# Point defects in crystals that contain oxygen and their computed change in volume per atom and distance to the site's neighbours

Here is what I got for 12 point defects in crystals that contain oxygen. The table lists their change in volume per atom and distance to the site's neighbours, all calculated with PBEsol in VASP.

```
crystal,crystal structure,defect,change in volume (%),mean distance to neighbours (Å)
La2BiO2,I4/mmm,"Sb-doped, cell of 25 atoms",-0.6,3.88
KTaO3,cubic perovskite,25% Ba,1.9,2.82
Y2TaNbO8,C2,6.25% P,6.4,2.40
RuO2,rutile,12.5% Cl,7.7,2.25
Ba2ZrTaO6,Fm-3m,"Sc-doped, cell of 40 atoms",-0.4,2.13
SiO2,P1,12.5% Bi,0.8,2.11
HfSiO4,I4_1/amd,"Ge-doped, cell of 36 atoms",4.1,2.11
SnO2,P4_2/mnm,"Au-doped, cell of 24 atoms",0.7,2.07
Cs2PbO3,Cmc2_1,"Sb-doped, cell of 36 atoms",0.3,1.99
BeO,P4_2/mnm,"Ga-doped, cell of 32 atoms",5.7,1.97
LaAlO3,R-3c,"Ge-doped, cell of 40 atoms",0.3,1.88
NbAsO5,P4/nmm,"Ge-doped, cell of 28 atoms",0.1,1.74
```

I get the largest distance to the site's neighbours for Sb-doped La2BiO2, 3.88 Å, and the smallest distance to the site's neighbours for Ge-doped NbAsO5, 1.74 Å. For these entries the distance to the site's neighbours and the change in volume per atom look unrelated, at least without a clear trend one way or the other. Sb-doped Cs2PbO3 and Ga-doped BeO are a good example that a similar distance to the site's neighbours doesn't mean a similar change in volume per atom. The distance to the site's neighbours values are 1.99 Å and 1.97 Å, the change in volume per atom values 0.3 % and 5.7 %.